Calculated band gap and volume per atom for a set of crystals that contain nitrogen

Here we give the band gap and volume per atom for 14 crystals that contain nitrogen. These are calculated values, obtained with r2SCAN in VASP 6.6.1. Keep in mind that the mean atomic mass is taken from the formula and is not an output of the calculations.

```
crystal,band gap (eV),volume per atom (Å³),mean atomic mass (u)
Ca2H3NO6 (P-62m),3.20,9.664,16.10
GaAl3N4 (I-42m),3.97,10.657,25.84
GaAlN2 (Pmc2_1),3.56,10.911,31.18
Sc2AlIn3N6 (Pmmm),1.30,11.633,45.45
Zn2GeSnN4 (Pc),1.29,12.420,47.27
Ti8Mo4CN3 (P-3m1),0.00,13.203,51.30
Nb6Si2CN3 (Amm2),0.00,13.084,55.64
YScIn4N6 (Cm),1.67,15.817,56.43
AlIn7N8 (Pm),0.36,14.918,58.92
Zr5HfCN5 (Cm),0.00,12.143,59.72
GaIn5N6 (P31m),0.30,14.851,60.66
VW3N5 (Cm),0.00,10.431,74.72
ZrHf4C4N (Imm2),0.00,12.388,86.72
Hf3CN2 (P2_1/m),0.00,11.814,95.92
```

Crystals with a higher mean atomic mass tend to have a smaller band gap, though not without exceptions. GaIn5N6 goes against the trend when set beside Ti8Mo4CN3. Its mean atomic mass is higher, 60.66 u against 51.30 u, while its band gap is larger, 0.30 eV against 0.00 eV. The 3 crystals that contain gallium have a mean band gap of 2.61 eV, compared with 0.71 eV for the rest.